## Shear modulus, longitudinal speed of sound and mean nearest-neighbour distance across crystals of space group Amm2

For 15 crystals of space group Amm2, the table gives the shear modulus, longitudinal speed of sound and mean nearest-neighbour distance as PET-OMat-S calculations in UPET yield them.

| crystal | shear modulus (GPa) | longitudinal speed of sound (km/s) | mean nearest-neighbour distance (Å) |
|---|---|---|---|
| TaVFe2O8 | 44 | 5.3 | 1.825 |
| ZrMoH | 58 | 5.4 | 2.031 |
| TaMnB2 | 176 | 6.7 | 2.051 |
| FeCo3Ni4B4 | 110 | 7.0 | 2.113 |
| Si5GeSnC | 29 | 5.5 | 2.214 |
| Co2Ni4P3 | 63 | 6.2 | 2.221 |
| Hf2Co4Si3Ge | 91 | 5.7 | 2.363 |
| TaCr2WP4 | 112 | 6.2 | 2.383 |
| ZrMnNi2 | 38 | 4.9 | 2.505 |
| CoPd3Ge2 | 37 | 4.3 | 2.522 |
| TaNb5P6 | 119 | 7.0 | 2.550 |
| VWSi2Ge2 | 124 | 6.3 | 2.625 |
| Cd2Hg2TeSeS2 | 14 | 3.2 | 2.647 |
| Hg4TeSeS2 | 13 | 2.9 | 2.660 |
| Sc2Zr4GaTe2 | 49 | 5.0 | 2.859 |

Of all entries, TaMnB2 shows the highest shear modulus (176 GPa), while Hg4TeSeS2 shows the lowest (13 GPa). A higher shear modulus usually goes with a higher longitudinal speed of sound, although the trend is not strict.

One exception involves Sc2Zr4GaTe2 and Si5GeSnC. Although Sc2Zr4GaTe2 has the higher shear modulus, with 49 GPa against 29 GPa, its longitudinal speed of sound of 5.0 km/s is lower than that of Si5GeSnC, 5.5 km/s. Averaged over the 3 crystals that contain tellurium, the shear modulus comes to 25 GPa, compared with 83 GPa for the rest.